The distance to the site's neighbours and change in volume per atom given here for 8 gold-doped crystals that contain sulfur are computed values. They come from PBEsol calculations carried out with GPAW 26.7.0.

```
crystal    crystal structure                      defect  mean distance to neighbours (Å)  change in volume (%)
SiS2                   I-42d  Au-doped, cell of 24 atoms                            2.358                   2.0
ZnGa2S4                P-42m  Au-doped, cell of 28 atoms                            2.439                   1.4
Cu2ZnSnS4                I-4  Au-doped, cell of 32 atoms                            2.446                   0.8
Zn6TeSeS4               P3m1  Au-doped, cell of 36 atoms                            2.554                   0.4
Mn2SiS4                 Pnma  Au-doped, cell of 28 atoms                            2.669                  -0.3
Lu2MgS4               spinel  Au-doped, cell of 28 atoms                            2.470                  -0.3
Cu2HgGeS4              I-42m  Au-doped, cell of 32 atoms                            2.466                  -0.9
SnS                rock salt  Au-doped, cell of 32 atoms                            2.782                  -2.4
```

Crystals with a larger distance to the site's neighbours tend to have a smaller change in volume per atom. The trend is not strict. An example against the trend is Au-doped Zn6TeSeS4. Its distance to the site's neighbours of 2.554 Å exceeds the 2.466 Å of Au-doped Cu2HgGeS4. Its change in volume per atom of 0.4 % is nonetheless larger than that of Au-doped Cu2HgGeS4, which is -0.9 %. Of all crystals listed, Au-doped SnS has the largest distance to the site's neighbours (2.782 Å). Au-doped SiS2 has the smallest distance to the site's neighbours (2.358 Å).